The table lists 8 crystals that contain chromium together with their density of states near the Fermi level and Fermi velocity, as calculated with WC in SIESTA 5.4.2. Before these calculations, we relaxed all structures with PBEsol. The mean atomic mass is given by the formula of each crystal and is not an output of the calculations.

| crystal | DOS within 0.2 eV of the Fermi level (states/eV per atom) | mean atomic mass (u) | mean Fermi velocity (×10⁵ m/s) |
|---|---|---|---|
| CrN (rock salt) | 1.20 | 33.00 | 2.347 |
| CrAlCo2 (Heusler) | 0.96 | 49.21 | 1.279 |
| CrB (Cmcm) | 0.66 | 31.40 | 3.473 |
| CrN (WC type) | 0.66 | 33.00 | 3.526 |
| CrPtTe2 (P-3m1) | 0.64 | 125.57 | 4.911 |
| CrNiSe2 (P-3m1) | 0.59 | 67.16 | 3.337 |
| CrSb (NiAs type) | 0.53 | 86.88 | 4.960 |
| CrCdSe2 (R3m) | 0.51 | 80.59 | 3.091 |

Where the mean atomic mass is higher, the density of states near the Fermi level is usually lower. The trend does not hold for CrPtTe2 compared with CrCdSe2. With 125.57 u against 80.59 u, CrPtTe2 has the higher mean atomic mass, but its density of states near the Fermi level of 0.64 states/eV per atom is higher than that of CrCdSe2, which is 0.51 states/eV per atom. The density of states near the Fermi level is highest for CrN (rock salt) and lowest for CrCdSe2, with values of 1.20 states/eV per atom and 0.51 states/eV per atom.